### The volume per atom and bulk modulus of crystals of space group Pmn2_1 that contain tin

This table holds calculated values of the volume per atom and bulk modulus for 11 crystals of space group Pmn2_1 that contain tin, obtained with MACE-MPA-0 in MACE. The mean atomic mass in the table is not a result of the calculations but follows from the formula.

| crystal | mean atomic mass (u) | volume per atom (Å³) | bulk modulus (GPa) |
|---|---|---|---|
| AgAuPdSn | 132 | 18.351 | 93.96 |
| NiCuAuSn | 109 | 15.465 | 121.35 |
| CoAgSn2 | 101 | 20.062 | 65.78 |
| CuAg2Sn | 99 | 17.783 | 74.23 |
| NiCuAgSn | 87 | 15.393 | 105.38 |
| NiCuPdSn | 87 | 14.543 | 137.99 |
| GeSn2C | 81 | 22.047 | 78.24 |
| NiCu2Sn | 76 | 13.822 | 125.92 |
| WSnO5 | 55 | 14.517 | 155.87 |
| Sc2SnPbO6 | 51 | 12.971 | 139.80 |
| Li2ZnSnS4 | 41 | 21.905 | 39.63 |

WSnO5 has the highest bulk modulus in the table, 155.87 GPa, and Li2ZnSnS4 has the lowest, 39.63 GPa. The volume per atom and the bulk modulus largely run against each other: a larger volume per atom usually comes with a lower bulk modulus. An exception is GeSn2C: its volume per atom of 22.047 Å³ is larger than that of CoAgSn2 (20.062 Å³), while its bulk modulus of 78.24 GPa is higher than that of CoAgSn2 (65.78 GPa).

Whether every crystal in this list can be made remains open, since calculations like these do not address it. Some are known only on paper.